# The change in volume per atom and distance to the site's neighbours of boron-doped crystals

Here I collect 10 boron-doped crystals together with their change in volume per atom and distance to the site's neighbours. All values come from my own PET-MAD-S 1.6 calculations in UPET.

| crystal | crystal structure | defect | change in volume (%) | mean distance to neighbours (Å) |
|---|---|---|---|---|
| Zr2HfCN2 | P-3m1 | B-doped, cell of 24 atoms | 1.095 | 2.32 |
| SiGe3 | P-4m2 | B-doped, cell of 32 atoms | −2.775 | 2.14 |
| SiGe5 | I-4m2 | B-doped, cell of 30 atoms | −3.014 | 2.14 |
| SnGeSiC | R3m | B-doped, cell of 28 atoms | −2.886 | 1.59 |
| Zr2AlC | P6_3/mmc | B-doped, cell of 32 atoms | 0.931 | 2.34 |
| Ti8C5 | R-3m | B-doped, cell of 26 atoms | 1.218 | 2.22 |
| YC2 | I4/mmm | B-doped, cell of 24 atoms | 1.024 | 1.40 |
| Si3GeSn4 | R3m | B-doped, +1% biaxial strain in the (0001) plane, cell of 32 atoms | −0.942 | 2.27 |
| LaNiC2 | Amm2 | B-doped, cell of 32 atoms | 0.593 | 1.45 |
| SiGe2Sn | R3m | B-doped, cell of 28 atoms | −3.160 | 2.18 |

Of the crystals in the table, B-doped Zr2AlC has the largest distance to the site's neighbours (2.34 Å) and B-doped YC2 the smallest (1.40 Å). If there is a connection between distance to the site's neighbours and change in volume per atom in these crystals, the table does not show it clearly.